Using HSE06@PBE within GPAW 26.7.0, we calculated the band gap, ionisation energy and electron affinity of 13 films with (11-20) faces. The results are collected in the table. The geometries used here were obtained from an earlier relaxation with PBEsol.

| crystal | crystal structure | film | band gap (eV) | ionisation energy (eV) | electron affinity (eV) |
|---|---|---|---|---|---|
| K4HgP2(11-20) | R-3m | 8.4 Å | 1.0 | 3.148 | 2.195 |
| AlIn2Sb3(11-20) | P3m1 | 4.5 Å | 1.7 | 5.190 | 3.474 |
| AlGaAsP(11-20) | – | 8 Å, As at the surface | 1.7 | 5.640 | 3.906 |
| Si3Sn(11-20) | R3m | 8.1 Å, H-capped | 1.8 | 4.993 | 3.237 |
| Al2GaAs2P(11-20) | P3m1 | 7.9 Å | 1.8 | 5.752 | 3.963 |
| GaInS3(11-20) | R3c | 9.5 Å | 1.9 | 7.144 | 5.226 |
| MgZnHgTe3(11-20) | P3m1 | 9.0 Å | 2.2 | 5.753 | 3.555 |
| K4TeSe(11-20) | R-3m | 8.3 Å | 2.4 | 4.310 | 1.914 |
| CdHgS2(11-20) | P3m1 | 4.2 Å | 2.8 | 6.509 | 3.727 |
| MgCdS2(11-20) | P3m1 | 8.2 Å | 3.5 | 7.051 | 3.553 |
| ZnTe(11-20) | wurtzite | 4.3 Å | 3.6 | 6.114 | 2.542 |
| AlGaO3(11-20) | R3c | 9.8 Å | 4.0 | 8.404 | 4.434 |
| SrCdF4(11-20) | R-3m | 5.9 Å | 6.0 | 8.179 | 2.226 |

The band gap ranges from 1.0 eV for K4HgP2(11-20) to 6.0 eV for SrCdF4(11-20). In general, the band gap is larger where the ionisation energy is higher, although the relation is not strict. One departure from the trend concerns Al2GaAs2P(11-20) and K4TeSe(11-20): the ionisation energy of Al2GaAs2P(11-20) is higher (5.752 eV versus 4.310 eV), yet its band gap (1.8 eV) is smaller than that of K4TeSe(11-20) (2.4 eV). Similarly, GaInS3(11-20) and ZnTe(11-20) depart from the trend: although the ionisation energy of GaInS3(11-20) is higher (7.144 eV compared with 6.114 eV), its band gap is smaller (1.9 eV versus 3.6 eV). For the 3 entries that contain cadmium, the mean band gap amounts to 4.1 eV, as against 2.2 eV for the rest.